# Maximum atomic spin moment and maximum gap near the Fermi level for a set of point defects in crystals that contain oxygen

For 11 point defects in crystals that contain oxygen, the maximum atomic spin moment and maximum gap near the Fermi level were calculated with r2SCAN. The calculations were run in the unnamed code, and the results are collected in the table below.

```
crystal,crystal structure,defect,max. spin moment of an atom (μB),max. gap near the Fermi level (eV)
TaAlO4,Pbcn,"Al vacancy, cell of 47 atoms",0.43,3.470
LiNbO3,R3c,"Si-doped, cell of 40 atoms",0.27,3.275
MgZnO2,C2/m,"Mg vacancy, cell of 47 atoms",0.14,2.939
CaSeO4,I4_1/a,"F-doped, cell of 24 atoms",0.17,2.818
La2Si2O7,P2_1/m,25% Bi,0.29,2.651
CaGe2O5,P-1,"Ge vacancy (site 3 of 3), cell of 31 atoms",0.83,2.208
InGaZnO4,R3m,"Li-doped, cell of 28 atoms",0.55,1.601
HfTi2VO8,Pm,"O vacancy (site 4 of 8), cell of 23 atoms",1.31,1.435
In2O3,Pbcn,"N-doped, cell of 40 atoms",0.67,1.201
TiO2,C2/m,12.5% N,0.60,0.852
Mn2O3,Ia-3,"Mn vacancy (site 1 of 2), cell of 39 atoms",3.47,0.520
```

The maximum atomic spin moment ranges from 0.14 μB for the Mg vacancy in MgZnO2 to 3.47 μB for the Mn vacancy in Mn2O3. Where the maximum gap near the Fermi level is larger, the maximum atomic spin moment is mostly smaller. The Al vacancy in TaAlO4 and F-doped CaSeO4 run against this tendency. The Al vacancy in TaAlO4 has the larger maximum gap near the Fermi level (3.470 eV against 2.818 eV), yet its maximum atomic spin moment is larger (0.43 μB against 0.17 μB).